**A comparison of outward shift of the neighbours, maximum shift of a host atom and maximum gap near the Fermi level for point defects in crystals that contain silver**

Using GFN1-xTB in tblite, the outward shift of the neighbours, maximum shift of a host atom and maximum gap near the Fermi level were calculated for 7 point defects in crystals that contain silver, and these values make up the table below.

| crystal | crystal structure | defect | mean outward shift of neighbours (Å) | max. shift of a host atom (Å) | max. gap near the Fermi level (eV) |
|---|---|---|---|---|---|
| Ag4Br3Cl | Pm-3m | Br vacancy, cell of 31 atoms | -0.773 | 0.98 | 1.62 |
| Ag2BrCl | R-3m | Br vacancy, −1.5% biaxial strain in the (0001) plane, cell of 27 atoms | 0.549 | 0.88 | 1.33 |
| AgCl | rock salt | Cl vacancy, cell of 31 atoms | -0.663 | 0.66 | 1.65 |
| NaAg3Br2Cl2 | P4mm | Cl vacancy (next to 2 Ag and 4 Na), cell of 31 atoms | 0.251 | 0.60 | 1.70 |
| Cu3AgBr4 | P-42m | Cu-on-Ag antisite, −2% biaxial strain in the (001) plane, cell of 32 atoms | -0.196 | 0.20 | 2.06 |
| AgBr | rock salt | Ag vacancy, cell of 31 atoms | 0.057 | 0.07 | 1.84 |
| CuAg3I4 | P-43m | Cu vacancy, cell of 31 atoms | 0.001 | 0.04 | 2.87 |

Crystals with a larger maximum shift of a host atom tend to have a smaller maximum gap near the Fermi level, although this is a general tendency and not a strict rule. When the Br vacancy in Ag4Br3Cl and the Br vacancy in Ag2BrCl are compared, the tendency is reversed: the Br vacancy in Ag4Br3Cl has the larger maximum shift of a host atom, 0.98 Å against 0.88 Å, yet its maximum gap near the Fermi level is larger, 1.62 eV against 1.33 eV.